Calculated minimum direct gaps are tabulated for 11 crystals that contain phosphorus. Calculations were done with LDA in ABINIT 10.8.3. Structures were relaxed beforehand with r2SCAN, not with the method used here. No calculation was needed for the mean atomic mass, which follows directly from the formula.

```
crystal,structure,minimum direct gap (eV),mean atomic mass (u)
Ba2AuP,Heusler,0.74,125.7
Sr2AuP,Heusler,0.84,100.8
Ba2TlPCl2,P-6m2,0.52,96.8
Ca2AuP,Heusler,0.35,77.0
AlIn4P5,I-4m2,0.77,64.1
CdSiAsP,I2_12_12_1,1.02,61.6
GaP,zinc blende,1.61,50.3
Al4As3P,P-43m,1.26,45.5
CaSiAsP,I2_12_12_1,1.48,43.5
Al4AsP3,Amm2,1.34,34.5
AlPO4,I-4,5.68,20.3
```

Where the mean atomic mass is higher, the minimum direct gap is usually smaller. Against this trend, the minimum direct gap of Ba2AuP (0.74 eV) is larger than that of Ca2AuP (0.35 eV), even though the mean atomic mass of Ba2AuP (125.7 u) is higher than that of Ca2AuP (77.0 u). Of all entries, AlPO4 has the largest minimum direct gap (5.68 eV) and Ca2AuP the smallest (0.35 eV).